Each row is one of 16 crystals of space group P-3m1, and the columns give the density and volume per atom. The numbers are calculated, using PBE as implemented in the unnamed code.

| crystal | density (g/cm³) | volume per atom (Å³) |
|---|---|---|
| Pb3Te2Se | 7.9 | 33.5 |
| SnH | 3.6 | 27.6 |
| La2Y2O | 5.8 | 27.0 |
| ScIn2Se2 | 5.4 | 26.6 |
| Zr2TeSe | 7.2 | 22.4 |
| Sn3Bi2O3 | 7.8 | 21.9 |
| Mg2CdSe3 | 5.0 | 21.9 |
| Cs2B3 | 4.6 | 21.5 |
| Zr2PbO | 9.0 | 18.8 |
| Li3Se2 | 3.2 | 18.5 |
| Mg4Ge3N | 3.9 | 17.5 |
| Zr2Si2C | 5.2 | 15.9 |
| Al6N | 2.9 | 14.3 |
| SiC4 | 1.8 | 14.1 |
| Hf4N2O | 13.3 | 13.5 |
| Re2B3 | 12.6 | 10.7 |

If you look for a relation between the density and the volume per atom here, you won't find a clear one. We can write the density as the mean atomic mass over the volume per atom. In units of u and Å³, the factor 1.6605 turns this into g/cm³.

With PBE, volumes usually come out slightly too large, so the densities come out slightly too low.